**Computed effective electron mass, effective hole mass and band gap across crystals of four elements**

All 16 crystals of four elements in the table were run with PBEsol in SIESTA, and the columns give effective electron mass, effective hole mass and band gap. For the structures themselves, a prior relaxation with r2SCAN was used.

| crystal | structure | electron mass (mₑ) | hole mass (mₑ) | band gap (eV) |
|---|---|---|---|---|
| Y2ScInN4 | P4mm | 0.21 | 0.357 | 0.34 |
| Zn3Cd3Te4Se2 | Pm | 0.06 | 0.157 | 0.42 |
| Cd12TeSe2S9 | P31m | 0.09 | 0.283 | 0.54 |
| Ba2TiPbO6 | P4/mmm | 0.28 | 1.196 | 0.57 |
| ZnCd4Se2S3 | R3m | 0.09 | 0.262 | 0.63 |
| MgSi2SnN4 | Cm | 0.51 | 0.908 | 0.81 |
| Ti4NiPt3Ge4 | R3m | 2.09 | 0.812 | 0.81 |
| Sc2In2BN5 | R3m | 0.34 | 0.687 | 0.82 |
| Sc2AlIn2N5 | R3m | 0.39 | 0.567 | 0.90 |
| Mg3Zn4Cd2Se9 | Cm | 0.11 | 0.293 | 1.40 |
| ScAl2Ga3N6 | P-4m2 | 0.28 | 0.795 | 2.38 |
| TaAlPb2O6 | Fm-3m | 0.26 | 0.432 | 2.62 |
| Sr3HfSnO7 | I4mm | 0.43 | 1.335 | 2.87 |
| Sc2NbSbO8 | Cm | 0.98 | 6.609 | 3.01 |
| ScTa2AlO8 | P2 | 1.88 | 1.868 | 3.41 |
| La2LuAlO6 | C2/m | 1.04 | 1.335 | 3.70 |

For Zn3Cd3Te4Se2 the effective electron mass is 0.06 mₑ, the smallest in the set, whereas Ti4NiPt3Ge4 reaches 2.09 mₑ, the largest. Crystals with a larger effective hole mass mostly have a larger effective electron mass as well, though not in every case.

Against the tendency, Sr3HfSnO7 and Ti4NiPt3Ge4 stand the other way round in effective electron mass: Sr3HfSnO7 has the larger effective hole mass (1.335 mₑ vs. 0.812 mₑ), but an effective electron mass of 0.43 mₑ, which is smaller than 2.09 mₑ. One more exception concerns Ba2TiPbO6 and Sc2AlIn2N5. The effective hole mass is 1.196 mₑ for Ba2TiPbO6 and 0.567 mₑ for Sc2AlIn2N5, so the effective hole mass of Ba2TiPbO6 is larger. Even so, Ba2TiPbO6 ends up with an effective electron mass of 0.28 mₑ, which is smaller than the 0.39 mₑ of Sc2AlIn2N5. The 4 crystals that contain selenium have a mean effective electron mass of 0.09 mₑ, the others one of 0.72 mₑ.